# Calculated distance to the site's neighbours and density of states near the Fermi level for platinum-doped crystals

Below are 12 platinum-doped crystals. For each, the distance to the site's neighbours and density of states near the Fermi level were calculated with r2SCAN, using VASP 6.6.1.

| crystal | crystal structure | defect | mean distance to neighbours (Å) | DOS within 0.4 eV of the Fermi level (states/eV per atom) |
|---|---|---|---|---|
| Cr3Ir | Pm-3n | Pt-doped, cell of 32 atoms | 2.5997 | 1.322 |
| Nb | bcc | Pt-doped, cell of 32 atoms | 2.8485 | 1.245 |
| HfCo2 | cubic Laves | Pt-doped, cell of 24 atoms | 2.5311 | 0.787 |
| AlRu | CsCl type | Pt-doped, cell of 32 atoms | 2.6263 | 0.755 |
| Ti2Ag | I4/mmm | Pt-doped, cell of 27 atoms | 2.8883 | 0.649 |
| ThAlRh | P-62m | Pt-doped, cell of 27 atoms | 2.7869 | 0.584 |
| RuSn2 | I4/mcm | Pt-doped, cell of 24 atoms | 2.8514 | 0.543 |
| Ta2Al5Ag | P4/mmm | Pt-doped, cell of 32 atoms | 2.9423 | 0.428 |
| Al6CoNi | P-6m2 | Pt-doped, cell of 32 atoms | 2.6550 | 0.305 |
| Al5CuWMo | P4/mmm | Pt-doped, cell of 32 atoms | 2.7257 | 0.220 |
| CoNiSi4 | P4/mmm | Pt-doped, cell of 24 atoms | 2.4394 | 0.182 |
| WSi2 | I4/mmm | Pt-doped, cell of 48 atoms | 2.6486 | 0.118 |

Here the distance to the site's neighbours does not follow the density of states near the Fermi level in any clear way.